For 8 crystals of space group I-43d I computed the elastic constant C12 and volume per atom with MACE-MPA-0. The calculations were carried out in MACE, and the table summarizes the results.

```
crystal    C12 (GPa)  volume per atom (Å³)
Ba4Sb3            17                43.483
La4Sn3            15                33.527
La3Au3As4         54                24.285
La3Pd3As4         58                22.862
Sn3N4             99                15.491
In4Si3O12         46                12.999
Ge3N4            144                11.783
Si3N4            197                 9.751
```

Of the crystals in the table, Si3N4 has the highest elastic constant C12, 197 GPa, and La4Sn3 has the lowest, 15 GPa. Crystals with a higher elastic constant C12 tend to have a smaller volume per atom, although the trend is not strict. I find a departure from this tendency in La3Pd3As4 and In4Si3O12. The elastic constant C12 is 58 GPa for La3Pd3As4 and 46 GPa for In4Si3O12, so it is higher for La3Pd3As4, yet the volume per atom of La3Pd3As4, 22.862 Å³, is larger than the 12.999 Å³ of In4Si3O12. In the series Si3N4 197 GPa, Ge3N4 144 GPa, Sn3N4 99 GPa, where only one element changes down a group, the elastic constant C12 falls at every step. Averaged over the 3 crystals that contain nitrogen, the elastic constant C12 is 147 GPa. For the other crystals the mean is 38 GPa.